Table of band gaps for crystals of space group C2

The workflow computed band gaps for 9 crystals of space group C2. It used HSE06@PBE as the method and GPAW 26.7.0 as the program. The results are collected in the following table. PBE was used for an earlier relaxation of the crystal structures. Mean atomic masses are taken from the chemical formulas. They are not outputs of the calculations.

| crystal | band gap (eV) | mean atomic mass (u) |
|---|---|---|
| CdHgS2 | 1.441 | 94.28 |
| SiGeSn2S8 | 2.660 | 49.55 |
| GaInAsP | 0.792 | 72.61 |
| Al7Sb4P3 | 1.755 | 54.92 |
| Cd4P6ICl | 1.724 | 66.49 |
| LuInSi2O7 | 5.141 | 41.63 |
| HfAg2WO6 | 2.909 | 67.41 |
| Ga4P3F3 | 1.443 | 42.88 |
| GeSnO4 | 4.151 | 42.56 |

Of all crystals in the table, LuInSi2O7 has the largest band gap, with 5.141 eV. GaInAsP has the smallest, with 0.792 eV. Sorting by mean atomic mass gives a rough picture of the band gap. Crystals with a higher mean atomic mass mostly have a smaller band gap. The tendency does not hold for every pair. For HfAg2WO6, the mean atomic mass is higher than for Ga4P3F3 (67.41 u and 42.88 u), but the band gap is larger (2.909 eV and 1.443 eV). The 3 crystals that contain oxygen have a mean band gap of 4.067 eV. The other crystals have a mean band gap of 1.636 eV.